**Table of density, elastic constant C13, elastic constant C44 and Debye temperature for crystals that contain indium**

For 7 crystals that contain indium, the table gives the density, elastic constant C13, elastic constant C44 and Debye temperature as calculated with PET-OMAD-S+D3(BJ) in UPET 0.3.1.

```
crystal     structure  density (g/cm³)  C13 (GPa)  C44 (GPa)  elastic Debye temperature (K)
InSb         wurtzite            5.891       25.5       15.7                            181
In4GeSb2Te      I-42m            5.824       39.1       23.1                            178
Al4InP5           R3m            3.009       48.5       33.6                            434
Ga4InP5         I-4m2            4.439       63.2       53.2                            368
Ga5In3N8         P3m1            6.598       95.9       57.1                            472
YAl2InN4          R3m            6.146       66.7      113.9                            690
LuInN2       I4_1/amd           10.636      142.7      150.0                            483
```

A higher elastic constant C13 generally goes with a higher density. An exception: Al4InP5, with a higher elastic constant C13 than InSb (48.5 GPa against 25.5 GPa), has a density of 3.009 g/cm³, which is lower than the 5.891 g/cm³ of InSb. Mean density: 7.793 g/cm³ for the 3 crystals that contain nitrogen, 4.791 g/cm³ for the rest. Highest value of density: LuInN2, 10.636 g/cm³. Lowest value: Al4InP5, 3.009 g/cm³.